The table below gives the calculated distance to the site's neighbours and change in volume per atom of 10 point defects in crystals that contain tin, obtained with PBEsol in GPAW 26.7.0.

| crystal | crystal structure | defect | mean distance to neighbours (Å) | change in volume (%) |
|---|---|---|---|---|
| Si5Ge2SnC4 | P3m1 | Bi-doped, cell of 36 atoms | 2.49 | 4.00 |
| Pt2Sn3 | P6_3/mmc | 16.7% Bi | 2.93 | 2.82 |
| TaSiSnC | Pmm2 | 25% Al | 2.97 | 2.19 |
| Si3GeSnC3 | Cm | 16.7% P | 2.17 | 1.57 |
| Si5Ge6Sn | P3m1 | Al-doped, cell of 48 atoms | 2.45 | 0.55 |
| Si7Ge3Sn2 | P3m1 | 4.76% P | 2.46 | −0.28 |
| Ca3Hf3Sn2C2 | P-4m2 | 8.33% Ta | 2.28 | −0.69 |
| Si3Ge3Sn2 | Cm | 25% As | 2.57 | −1.93 |
| GeSn2C | R3m | Nb-doped, cell of 28 atoms | 2.15 | −2.03 |
| Si5Sn | Imm2 | C-doped, cell of 30 atoms | 2.00 | −6.08 |

The change in volume per atom generally follows the distance to the site's neighbours: where one is larger, the other is usually larger. The tendency does not hold for Si3Ge3Sn2 with 25% As against Si3GeSnC3 with 16.7% P: the distance to the site's neighbours is larger for Si3Ge3Sn2 with 25% As (2.57 Å against 2.17 Å), whereas its change in volume per atom is smaller (−1.93 % against 1.57 %). The largest distance to the site's neighbours belongs to TaSiSnC with 25% Al (2.97 Å), the smallest distance to the site's neighbours to C-doped Si5Sn (2.00 Å).